Bulk modulus, density and mean nearest-neighbour distance of crystals that contain gold

So what's in the table: 14 crystals that contain gold, with bulk modulus, density and mean nearest-neighbour distance for each, worked out using r2SCAN in the unnamed code.

| crystal | structure | bulk modulus (GPa) | density (g/cm³) | mean nearest-neighbour distance (Å) |
|---|---|---|---|---|
| YAu | CsCl type | 95.00 | 10.3 | 3.10 |
| Au3Pt | Cu3Au type | 178.53 | 19.3 | 2.88 |
| Nb2Au3 | I4/mmm | 178.59 | 14.8 | 2.88 |
| NiAu7 | Fm-3m | 160.03 | 17.8 | 2.87 |
| LuAuSn | half-Heusler | 95.39 | 11.3 | 2.86 |
| CoAu3 | Cu3Au type | 152.75 | 16.5 | 2.85 |
| AgAuSn2 | P-3m1 | 71.67 | 9.7 | 2.82 |
| InAuTe2 | I-42d | 48.83 | 7.1 | 2.77 |
| Zn2AgAu | Heusler | 123.72 | 11.7 | 2.72 |
| InAuSb2 | P-4m2 | 52.58 | 7.2 | 2.71 |
| Cu3Au | Cu3Au type | 161.45 | 12.4 | 2.64 |
| AlGaAu | R-3m | 108.14 | 8.9 | 2.61 |
| Rb2CuAuO2 | C2/m | 21.94 | 5.0 | 2.19 |
| ScAuO2 | R-3m | 149.94 | 8.2 | 2.06 |

- The range of density runs from 5.0 g/cm³ for Rb2CuAuO2 up to 19.3 g/cm³ for Au3Pt.
- In most cases, a crystal with a higher bulk modulus also has a higher density.
- ScAuO2 and YAu don't follow the trend. The bulk modulus of ScAuO2 is 149.94 GPa, that of YAu 95.00 GPa, yet ScAuO2 has the lower density: 8.2 g/cm³ against 10.3 g/cm³.
- If you only looked at bulk modulus, you'd call CoAu3 (152.75 GPa) and ScAuO2 (149.94 GPa) alike. Their density of 16.5 g/cm³ and 8.2 g/cm³ says otherwise.